A table of change in volume per atom and distance to the site's neighbours for point defects in crystals that contain germanium

Every value in the table below is a calculated one: the unnamed code was used with PBEsol to obtain the change in volume per atom and distance to the site's neighbours of 15 point defects in crystals that contain germanium.

| crystal | crystal structure | defect | change in volume (%) | mean distance to neighbours (Å) |
|---|---|---|---|---|
| Si3Ge11 | Cm | In-doped, cell of 28 atoms | 1.523 | 2.5859 |
| CdGeAs2 | I-42d | Sn-doped, cell of 32 atoms | 1.441 | 2.6028 |
| Ge3N4 | Fd-3m | O-doped, cell of 28 atoms | 1.314 | 2.0647 |
| Ge11Sn5 | Pmm2 | 9.09% As | 1.177 | 2.6015 |
| ZrTiSi2Ge2 | C2 | 12.5% Al | 0.898 | 2.8092 |
| Al6Ge5 | R-3c | Sb-doped, cell of 66 atoms | 0.745 | 2.7912 |
| Si9Ge | R3m | 11.1% As | 0.682 | 2.4108 |
| Pt8Si5Ge3 | Cm | 6.67% As | 0.671 | 2.6803 |
| SiGe9 | R3m | Al-doped, cell of 40 atoms | 0.594 | 2.4512 |
| Ti2SiGe | Pmmm | 25% Ga | 0.441 | 2.7795 |
| TiNbGe4 | F222 | 25% Ta | 0.403 | 2.7940 |
| Si3GeSn4 | R3m | Sb-doped, +1% biaxial strain in the (0001) plane, cell of 32 atoms | 0.272 | 2.7118 |
| Ge | diamond | Cr-doped, cell of 54 atoms | -0.153 | 2.4150 |
| PdGe | Pnma | 12.5% Si | -0.994 | 2.6006 |
| GeSn4 | C2/m | Al-doped, cell of 30 atoms | -1.298 | 2.6577 |

The change in volume per atom is largest for In-doped Si3Ge11 (1.523 %) and smallest for Al-doped GeSn4 (-1.298 %). We looked for a connection between distance to the site's neighbours and change in volume per atom in these data but found none that is clear. Although the distance to the site's neighbours is almost equal for Ge11Sn5 with 9.09% As (2.6015 Å) and PdGe with 12.5% Si (2.6006 Å), their change in volume per atom differs clearly, 1.177 % against -0.994 %.